12 crystals of four elements listed. Their shear modulus and mean nearest-neighbour distance were calculated with SevenNet-0, run in SevenNet.

| crystal | shear modulus (GPa) | mean nearest-neighbour distance (Å) |
|---|---|---|
| K2Na3CuSb2 (R3m) | 6.37 | 3.000 |
| Ba3SrBiSb (Imm2) | 9.28 | 3.530 |
| AlGaSbAs (R3m) | 20.16 | 2.529 |
| HfVMnOs (F-43m) | 22.26 | 2.687 |
| Al2Ga2SbP3 (Pm) | 29.39 | 2.403 |
| Co3IrSiGe (Pm) | 34.96 | 2.346 |
| LaCrPO (P4/nmm) | 35.23 | 2.426 |
| La2HfPbO6 (R-3) | 37.60 | 2.202 |
| Mn6InSnC2 (P4/mmm) | 45.17 | 2.120 |
| LaY5Al2O12 (Cm) | 55.14 | 2.011 |
| ZnAl4CuO8 (F-43m) | 73.23 | 1.938 |
| Nb3Mo2C2N3 (Amm2) | 128.35 | 2.219 |

Largest value of shear modulus is for Nb3Mo2C2N3 (128.35 GPa). Smallest is for K2Na3CuSb2 (6.37 GPa). Where the mean nearest-neighbour distance is larger, the shear modulus is mostly lower. Not all pairs follow. For Nb3Mo2C2N3, mean nearest-neighbour distance is 2.219 Å and shear modulus is 128.35 GPa. For Mn6InSnC2, mean nearest-neighbour distance is 2.120 Å and shear modulus is 45.17 GPa. So the larger mean nearest-neighbour distance comes with the higher shear modulus here. Average shear modulus: 16.30 GPa over the 4 crystals that contain antimony, 53.99 GPa over all others. Close in mean nearest-neighbour distance, not in shear modulus. La2HfPbO6: 2.202 Å and 37.60 GPa. Nb3Mo2C2N3: 2.219 Å and 128.35 GPa.